# Comparing maximum zone-centre phonon frequency without LO shift, density, volume per atom and minimum optical phonon frequency across crystals of space group P4/mmm

The table below gives the maximum zone-centre phonon frequency without LO shift, density, volume per atom and minimum optical phonon frequency for 7 crystals of space group P4/mmm. All numbers come from PBE+U calculations run in the unnamed code.

```json
[
  {"crystal": "Nb3GeO8", "max. phonon at Γ, no LO shift (cm⁻¹)": 619.97, "density (g/cm³)": 6.2, "volume per atom (Å³)": 10.68, "min. optical phonon at Γ (cm⁻¹)": -172.14},
  {"crystal": "HfTi2Pb3O9", "max. phonon at Γ, no LO shift (cm⁻¹)": 713.58, "density (g/cm³)": 8.7, "volume per atom (Å³)": 13.25, "min. optical phonon at Γ (cm⁻¹)": -161.49},
  {"crystal": "Sr2ZrNbO6", "max. phonon at Γ, no LO shift (cm⁻¹)": 688.00, "density (g/cm³)": 5.4, "volume per atom (Å³)": 13.97, "min. optical phonon at Γ (cm⁻¹)": 27.21},
  {"crystal": "ZrTi2Pb3O9", "max. phonon at Γ, no LO shift (cm⁻¹)": 706.18, "density (g/cm³)": 7.9, "volume per atom (Å³)": 13.32, "min. optical phonon at Γ (cm⁻¹)": -166.07},
  {"crystal": "Ti2SnPb3O9", "max. phonon at Γ, no LO shift (cm⁻¹)": 720.16, "density (g/cm³)": 8.3, "volume per atom (Å³)": 13.07, "min. optical phonon at Γ (cm⁻¹)": -144.11},
  {"crystal": "Ba2TiPbO6", "max. phonon at Γ, no LO shift (cm⁻¹)": 674.33, "density (g/cm³)": 7.1, "volume per atom (Å³)": 14.61, "min. optical phonon at Γ (cm⁻¹)": -317.09},
  {"crystal": "Li2ZnSeO", "max. phonon at Γ, no LO shift (cm⁻¹)": 494.53, "density (g/cm³)": 4.5, "volume per atom (Å³)": 12.92, "min. optical phonon at Γ (cm⁻¹)": -32.81}
]
```

The columns for maximum zone-centre phonon frequency without LO shift and density show a trend. The density mostly increases as the maximum zone-centre phonon frequency without LO shift increases. The trend does not hold for Sr2ZrNbO6 and Nb3GeO8. Sr2ZrNbO6 has a maximum zone-centre phonon frequency without LO shift of 688.00 cm⁻¹, while Nb3GeO8 has 619.97 cm⁻¹. However, Sr2ZrNbO6 has a density of 5.4 g/cm³, which is lower than the 6.2 g/cm³ of Nb3GeO8. Of the crystals in the table, 4 contain lead. Their mean maximum zone-centre phonon frequency without LO shift is 703.56 cm⁻¹. The mean maximum zone-centre phonon frequency without LO shift of all others is 600.83 cm⁻¹. The maximum zone-centre phonon frequency without LO shift ranges from 494.53 cm⁻¹ for Li2ZnSeO to 720.16 cm⁻¹ for Ti2SnPb3O9.

The table lists the phonon frequencies. Imaginary frequencies are written in it as negative values. Such a frequency shows that the structure is not stable in this form.